**Calculation record: formation energy and mean nearest-neighbour distance of crystals that contain tin**

Listed below are 8 crystals that contain tin with their formation energy and mean nearest-neighbour distance, calculated in UPET 0.3.1 at the PET-OMat-S level.

| crystal | structure | formation energy (eV/atom) | mean nearest-neighbour distance (Å) |
|---|---|---|---|
| SiGe2SnS5 | Cm | -0.27 | 2.354 |
| NiCu2Sn | Heusler | 0.03 | 2.624 |
| Sn4Te3S5 | R3m | -0.26 | 2.703 |
| Ag3Au3Sn2 | Pm | -0.07 | 2.922 |
| In2Ag9Sn | P-3m1 | -0.03 | 2.994 |
| Ge2SnTe3 | Immm | -0.14 | 3.013 |
| SnPb3TeSe2S | Fmmm | -0.47 | 3.047 |
| Mg3Sn | Cmmm | -0.08 | 3.095 |

Of all entries, NiCu2Sn has the highest formation energy (0.03 eV/atom) and SnPb3TeSe2S the lowest formation energy (-0.47 eV/atom). No consistent trend connects the mean nearest-neighbour distance with the formation energy here. A mean formation energy of -0.33 eV/atom is found for the 3 crystals that contain sulfur, compared with -0.06 eV/atom for the rest.